What the table holds is the mean nearest-neighbour distance, band gap and surface energy of 10 films that contain silver, and every value comes from a WC calculation run in SIESTA.

```
crystal	crystal structure	film	mean nearest-neighbour distance (Å)	band gap (eV)	surface energy (J/m²)
LiAg2Br3(100)	Cmmm	8.4 Å	2.7722	1.15	0.2
AgInTe2(11-20)	R3m	4.7 Å	2.7403	1.57	0.2
LiAgF2(100)	Pmn2_1	9.4 Å	1.9574	1.01	0.4
Cd2Ag3BiO6(010)	C2/m	15.2 Å	2.1043	0.00	0.6
Ag2O(111)	Pn-3m	8.1 Å	2.0615	0.56	0.7
Li3Ag(0001)	P6_3/mmc	9.3 Å	2.7434	0.00	0.8
Ag3Sn(0001)	P6_3/mmc	7.1 Å	2.9567	0.00	0.9
BaAgAs(11-20)	P6_3/mmc	9.1 Å	2.8013	0.57	0.9
Al2NiAg(11-20)	R-3m	8.4 Å	2.5045	0.00	1.5
AgW2(001)	Fmmm	20.8 Å	2.7056	0.00	4.2
```

There's a trend here: go to a higher surface energy and the band gap tends to be smaller. One exception is BaAgAs(11-20) against Cd2Ag3BiO6(010): BaAgAs(11-20) has the higher surface energy (0.9 J/m² against 0.6 J/m²), yet its band gap is larger, 0.57 eV against 0.00 eV.